Calculated change in volume per atom and distance to the site's neighbours of point defects in crystals that contain silver

The following change in volume per atom and distance to the site's neighbours of 8 point defects in crystals that contain silver come from calculations I ran in UPET 0.3.1 with PET-OMat-S.

```
crystal     crystal structure                                                              defect  change in volume (%)  mean distance to neighbours (Å)
Al5CoAg2                P-3m1                                          Ga-doped, cell of 32 atoms                 0.343                            2.879
Li2NbAgS4               P-42m                                                            12.5% Br                 1.044                            2.816
AgAuPd4Sn4                 Pm                                                              25% Sb                 0.608                            2.947
GaAgSe2                 I-42d                                                            6.25% Sb                 1.279                            2.664
NiCuAgSn                   Pm                                                            12.5% In                 1.904                            2.904
Ba2AgSi3                 Fddd                                          In-doped, cell of 24 atoms                 2.620                            2.641
AlAgSeS                   R3m  Sb-doped, +3% biaxial strain in the (0001) plane, cell of 28 atoms                 1.182                            2.720
GaAgO2                 Pna2_1                                          Se-doped, cell of 32 atoms                 3.681                            2.413
```

As a rule, a larger change in volume per atom goes with a smaller distance to the site's neighbours here, with some exceptions. NiCuAgSn with 12.5% In goes against this. Its change in volume per atom is larger than that of Li2NbAgS4 with 12.5% Br (1.904 % against 1.044 %), yet its distance to the site's neighbours is larger (2.904 Å against 2.816 Å). The distance to the site's neighbours is largest for AgAuPd4Sn4 with 25% Sb and smallest for Se-doped GaAgO2.